Crystals of space group C2/m: volume per atom and density

This report covers 16 crystals of space group C2/m. Their volume per atom and density were obtained from PET-OMat-S calculations carried out with UPET 0.3.1. Unlike the other columns, the mean atomic mass needs no calculation. It follows from the formula.

```
crystal     volume per atom (Å³)  mean atomic mass (u)  density (g/cm³)
MnCo                        11.5                    57             8.21
Cu5Au2                      13.7                   102            12.31
AlIn3N4                     12.0                    53             7.40
ZrTiZn2O6                   12.8                    37             4.73
In4Cu                       23.8                   105             7.30
Cd6Se5S                     23.3                    92             6.55
Ti2CrN3                      9.3                    32             5.65
Ti6CN5                       9.7                    31             5.26
Ge5TeSe4                    23.7                    81             5.66
NaVO2                       11.1                    26             3.97
Si7C                        18.9                    26             2.29
Zr5SnN6                     12.8                    55             7.12
Hf2TiN3                     11.1                    74            11.16
Ag4TeSe2S3                  20.7                    81             6.52
Ti3Sn2Sb2                   23.1                    89             6.43
NaFeO2                      11.0                    28             4.19
```

The mean atomic mass and the volume per atom broadly move together here. Where the mean atomic mass is higher, the volume per atom is mostly larger too. Compare Hf2TiN3 with Si7C. Although Hf2TiN3 has a higher mean atomic mass (74 u versus 26 u), its volume per atom is smaller (11.1 Å³ versus 18.9 Å³). If we split the table into the 3 crystals that contain selenium and the rest, the mean volume per atom comes out at 22.6 Å³ and 13.9 Å³ respectively.